Using the unnamed code at the PBE level, we calculated the volume per atom and minimum direct gap of 14 crystals of space group Pmm2. The table summarizes the results.

```
crystal,volume per atom (Å³),minimum direct gap (eV)
SrZr2PbO6,14.82,3.38
SrHf2PbO6,14.54,3.37
Sr2TiSnO6,13.14,3.02
Sr2HfTiO6,13.45,2.94
SrTi2PbO6,13.90,2.91
Hf3TiO8,11.18,2.80
Zr3TiO8,11.30,2.78
SrCaSn2O6,13.81,1.86
BaSrZrPbO6,15.43,1.75
WSnO5,13.39,1.54
MgZn2Te3,31.13,1.34
SrHgPI,35.63,0.98
Hf3TiSe8,29.88,0.55
Zn2Cd2GePbO8,13.12,0.15
```

With 3.38 eV, SrZr2PbO6 shows the largest minimum direct gap. Zn2Cd2GePbO8 shows the smallest, with 0.15 eV. Knowing the minimum direct gap of a crystal in this table says little about its volume per atom. The 11 crystals that contain oxygen have a mean minimum direct gap of 2.41 eV, the others one of 0.96 eV.

Compared with measurement, PBE generally yields slightly expanded volumes and thus slightly underestimated densities.